### Results for crystals of space group P31m: effective hole mass, lattice parameter a and effective electron mass

Below are the effective hole mass, lattice parameter a and effective electron mass of 6 crystals of space group P31m. All values were calculated at the PBE+D3(BJ) level with the unnamed code.

```json
[
  {"crystal": "Hf3SeS5", "hole mass (mₑ)": 0.6, "a (Å)": 6.276, "electron mass (mₑ)": 0.531},
  {"crystal": "Ga9In3TeSe2S9", "hole mass (mₑ)": 0.4, "a (Å)": 6.459, "electron mass (mₑ)": 0.171},
  {"crystal": "Ga9In3Te2SeS9", "hole mass (mₑ)": 0.3, "a (Å)": 6.510, "electron mass (mₑ)": 0.165},
  {"crystal": "Al5GaIn6Se6S6", "hole mass (mₑ)": 0.3, "a (Å)": 6.564, "electron mass (mₑ)": 0.196},
  {"crystal": "Al5GaTl6Se9S3", "hole mass (mₑ)": 0.6, "a (Å)": 6.711, "electron mass (mₑ)": 0.099},
  {"crystal": "Al2GaIn9Te3Se9", "hole mass (mₑ)": 0.2, "a (Å)": 6.993, "electron mass (mₑ)": 0.094}
]
```

The largest effective electron mass in the table belongs to Hf3SeS5 (0.531 mₑ), and the smallest to Al2GaIn9Te3Se9 (0.094 mₑ). There is a general tendency for the lattice parameter a to be smaller in crystals whose effective electron mass is larger, with some departures.

Compare Al5GaIn6Se6S6 with Ga9In3TeSe2S9. The effective electron mass is 0.196 mₑ for Al5GaIn6Se6S6 and 0.171 mₑ for Ga9In3TeSe2S9, so it is larger for Al5GaIn6Se6S6, yet the lattice parameter a of Al5GaIn6Se6S6, 6.564 Å, is larger than the 6.459 Å of Ga9In3TeSe2S9. For the 3 crystals that contain aluminium, the effective electron mass averages 0.130 mₑ. The remaining crystals average 0.289 mₑ.